# Overview of change in volume per atom and distance to the site's neighbours in point defects in crystals that contain gold

Below are the change in volume per atom and distance to the site's neighbours of 12 point defects in crystals that contain gold. All values were calculated with r2SCAN using the unnamed code.

```
crystal     crystal structure                      defect  change in volume (%)  mean distance to neighbours (Å)
AuPS4                     I-4  Cd-doped, cell of 24 atoms                 2.763                           2.5579
Al2Au            antifluorite  Zn-doped, cell of 48 atoms                −0.285                           2.5729
Cu3Au              Cu3Au type  In-doped, cell of 32 atoms                 0.731                           2.6710
AuSn                NiAs type                    6.25% Si                −1.399                           2.6809
Cu5Au2Pd               P4/mmm                      25% Hg                 1.262                           2.6953
Ag2Au7                  P-31m  Zn-doped, cell of 27 atoms                −0.479                           2.8645
Au5Sn                     R32                      25% Pt                −1.734                           2.9025
Ta3Au                   Pm-3n  Ag-doped, cell of 32 atoms                 0.006                           2.9064
Sc2Au2GeSn              P-4m2                      25% Pb                 8.087                           3.0207
YAuGe                  P6_3mc  Lu-doped, cell of 24 atoms                −0.616                           3.2147
RbAu                CsCl type                     3.7% Ba                −0.419                           3.3251
ThAl2Au2               P4/nmm                      25% La                 0.757                           3.4011
```

With 8.087 %, Sc2Au2GeSn with 25% Pb has the largest change in volume per atom listed, while Au5Sn with 25% Pt has the smallest at −1.734 %. No clear relation between change in volume per atom and distance to the site's neighbours can be seen in this table.